### Table of density of states near the Fermi level, surface energy and work function for films that contain nickel

The following 19 films that contain nickel were calculated with LDA, using SIESTA. For each crystal the table shows the density of states near the Fermi level, surface energy and work function.

```
crystal	crystal structure	film	DOS within 0.2 eV of the Fermi level (states/eV per atom)	surface energy (J/m²)	work function (eV)
BaNiAgP2(100)	I-4m2	4.1 Å	0.69	0.960	4.465
NiAs2(311)	fluorite	8.8 Å	0.51	1.167	4.732
FeNi4(001)	Immm	6.1 Å	1.74	3.431	4.446
NiSi(110)	P2_13	9.5 Å	0.40	1.471	4.831
NiPdSi2(100)	P2_1	4.5 Å	0.39	1.237	4.993
Sc2Ni2Sn(100)	P4/mbm	7.0 Å	0.72	1.957	3.142
NiIrSi2(100)	Pmn2_1	3.5 Å	0.71	2.403	4.668
Ni3Sn2Sb2(001)	C2/m	15.1 Å	0.45	1.088	4.262
Ni3S2(0001)	R32	9.3 Å	0.82	1.848	5.444
NiSb(10-10)	NiAs type	13.7 Å	0.60	1.249	4.676
VNi2(001)	Immm	15.0 Å	1.03	3.569	4.878
NiPd(10-10)	R-3m	6.1 Å	1.66	2.398	5.237
Ni3Sn4(001)	C2/m	5.1 Å	0.70	1.262	4.455
FeNi(100)	Pmmn	7.5 Å	1.11	3.336	4.139
MnNiSb(110)	half-Heusler	8.2 Å	0.46	1.727	4.385
Ni6Pt(100)	C2/m	5.0 Å	1.82	3.300	4.759
NbNi3(100)	Pmmn	8.4 Å	0.70	2.904	4.650
NiPtSi2(010)	Pmc2_1	11.5 Å	0.48	2.595	4.854
Al2Ni(001)	Immm	4.0 Å	0.72	1.814	4.025
```

Crystals with a higher density of states near the Fermi level mostly have a higher surface energy as well, though this is a tendency and not a strict rule. Compare BaNiAgP2(100) with NiSi(110). Although BaNiAgP2(100) has the higher density of states near the Fermi level (0.69 states/eV per atom versus 0.40 states/eV per atom), its surface energy of 0.960 J/m² is lower than the 1.471 J/m² of NiSi(110). Looking at the density of states near the Fermi level column, the largest value is 1.82 states/eV per atom for Ni6Pt(100) and the smallest is 0.39 states/eV per atom for NiPdSi2(100).